**Maximum shift of a host atom and outward shift of the neighbours calculated for point defects in crystals that contain tin**

The 10 point defects in crystals that contain tin in the table below were treated with GFN1-xTB in tblite 0.8.0, and their calculated maximum shift of a host atom and outward shift of the neighbours are listed.

| crystal | crystal structure | defect | max. shift of a host atom (Å) | mean outward shift of neighbours (Å) |
|---|---|---|---|---|
| Si4SnC5 | R3m | Sn-on-Si antisite (site 4 of 4), cell of 40 atoms | 0.180 | 0.2 |
| Si5GeSn2 | R3m | Sn-on-Ge antisite, cell of 32 atoms | 0.181 | 0.1 |
| Si6SnPb | R3m | Si-on-Sn antisite, cell of 32 atoms | 0.257 | -0.2 |
| Si2GeSn | P-6m2 | Sn vacancy, cell of 31 atoms | 0.734 | -0.2 |
| Si5SnC6 | P3m1 | C-on-Si antisite (site 1 of 5), cell of 36 atoms | 0.287 | -0.3 |
| Ge9Sn | Cm | Ge vacancy (site 7 of 9), cell of 29 atoms | 2.134 | -0.5 |
| Si5Ge4Sn | Imm2 | Si vacancy (site 4 of 5), cell of 49 atoms | 2.306 | -0.6 |
| SiGe5Sn2 | R3m | Si vacancy, cell of 31 atoms | 0.652 | -0.6 |
| Si3Sn | Pmma | Sn vacancy, cell of 31 atoms | 0.677 | -0.6 |
| Si3Sn2 | R3m | Si vacancy (site 6 of 6), cell of 29 atoms | 0.875 | -0.7 |

- Broadly speaking, the maximum shift of a host atom and the outward shift of the neighbours move in opposite directions: where the former is larger, the latter is usually smaller.
- The comparison of the Sn vacancy in Si2GeSn with the Si vacancy in SiGe5Sn2 runs counter to this trend. Although the Sn vacancy in Si2GeSn has the larger maximum shift of a host atom of the two (0.734 Å against 0.652 Å), its outward shift of the neighbours is larger (-0.2 Å against -0.6 Å).
- Another departure from the tendency concerns the Ge vacancy in Ge9Sn and the Sn vacancy in Si3Sn, with maximum shift of a host atom values of 2.134 Å and 0.677 Å and outward shift of the neighbours values of -0.5 Å and -0.6 Å, respectively, so that the larger maximum shift of a host atom is here accompanied by the larger outward shift of the neighbours.
- Of the crystals considered, the Si vacancy in Si5Ge4Sn has the largest maximum shift of a host atom, at 2.306 Å, whereas the Sn-on-Si antisite in Si4SnC5, at 0.180 Å, has the smallest.
- Crystals that contain germanium, of which there are 5, show a mean maximum shift of a host atom of 1.201 Å, against 0.455 Å for the rest of the table.